Crystals of space group I-42m that contain oxygen: volume per atom, minimum direct gap and formation energy

For 12 crystals of space group I-42m that contain oxygen, the volume per atom, minimum direct gap and formation energy were calculated with PBE, using CP2K 2026.2, and the results are collected in the following table.

\begin{tabular}{lrrr}
\hline
crystal & volume per atom (Å³) & minimum direct gap (eV) & formation energy (eV/atom) \\
\hline
KLaZr2O6 & 14.1 & 3.5 & -3.1639 \\
CsYSn2O6 & 14.3 & 0.5 & -1.7341 \\
LaYAl2O6 & 10.8 & 3.6 & -3.2404 \\
NaLaZr2O6 & 13.8 & 3.7 & -3.1541 \\
CaTi2PbO6 & 12.1 & 1.8 & -2.6867 \\
ZrHf3O8 & 11.3 & 4.5 & -3.5285 \\
LaLuAl2O6 & 10.7 & 3.8 & -3.2011 \\
BaCaHf2O6 & 13.9 & 4.2 & -3.3872 \\
Zr2TiSnO8 & 11.5 & 1.9 & -2.7523 \\
ZrHf2TiO8 & 11.1 & 3.4 & -3.3955 \\
Rb3NbO8 & 18.0 & 2.9 & -1.3941 \\
Zr3HfO8 & 11.4 & 4.2 & -3.4459 \\
\hline
\end{tabular}

The formation energy and the minimum direct gap tend to move in opposite directions: where the formation energy is higher, the minimum direct gap is usually smaller. NaLaZr2O6 and ZrHf2TiO8 form an exception: with formation energy values of -3.1541 eV/atom and -3.3955 eV/atom, the minimum direct gap of NaLaZr2O6 (3.7 eV) is larger than that of ZrHf2TiO8 (3.4 eV). Likewise, Rb3NbO8 has a higher formation energy than CaTi2PbO6, -1.3941 eV/atom as opposed to -2.6867 eV/atom, but its minimum direct gap of 2.9 eV is larger than that of CaTi2PbO6, which is 1.8 eV.